# Transverse speed of sound, longitudinal speed of sound, elastic constant C11 and density of states near the Fermi level across crystals that contain ruthenium

The table below collects the transverse speed of sound, longitudinal speed of sound, elastic constant C11 and density of states near the Fermi level for 13 crystals that contain ruthenium, computed with PBEsol in VASP.

```
crystal                transverse speed of sound (km/s)  longitudinal speed of sound (km/s)  C11 (GPa)  DOS within 0.2 eV of the Fermi level (states/eV per atom)
CaRu2Ge2 (I4/mmm)                                 2.679                                5.07      188.2                                                      0.478
PdRu (P-3m1)                                      2.762                                5.60      440.6                                                      1.326
Al3NiIrRu (P4mm)                                  3.580                                6.30      346.8                                                      0.272
NiRuSi4 (R-3m)                                    2.741                                6.37      211.8                                                      0.346
TiNbRu2 (Heusler)                                 2.759                                5.97      323.0                                                      1.015
NiAgRu2 (P4/mmm)                                  2.751                                5.58      346.6                                                      1.283
CoRu (P4/mmm)                                     3.944                                6.88      536.0                                                      1.393
AlGaRu2 (P4/mmm)                                  3.456                                6.33      337.9                                                      0.848
YRu2Ge2 (I4/mmm)                                  2.721                                5.26      222.2                                                      0.565
NiPt2Ru (P4/mmm)                                  2.771                                5.23      407.7                                                      1.541
HfRuSi (half-Heusler)                             1.949                                4.74      222.8                                                      1.267
AlCuIrRu (P4mm)                                   2.860                                5.47      345.0                                                      0.863
TiNiRuSi2 (I-4m2)                                 3.433                                6.75      263.2                                                      0.581
```

Nothing in the table has an elastic constant C11 above that of CoRu, 536.0 GPa, or below that of CaRu2Ge2, 188.2 GPa. There's a trend here: go to a higher elastic constant C11 and the transverse speed of sound tends to be higher too.

One exception is PdRu against AlGaRu2: PdRu has the higher elastic constant C11 (440.6 GPa against 337.9 GPa), yet its transverse speed of sound is lower, 2.762 km/s against 3.456 km/s. Similar elastic constant C11 doesn't mean similar transverse speed of sound, as Al3NiIrRu (346.8 GPa) and NiAgRu2 (346.6 GPa) show with a transverse speed of sound of 3.580 km/s and 2.751 km/s respectively. Here's one grouping: 3 crystals that contain silicon, with a mean elastic constant C11 of 232.6 GPa, and the others, with a mean of 349.4 GPa.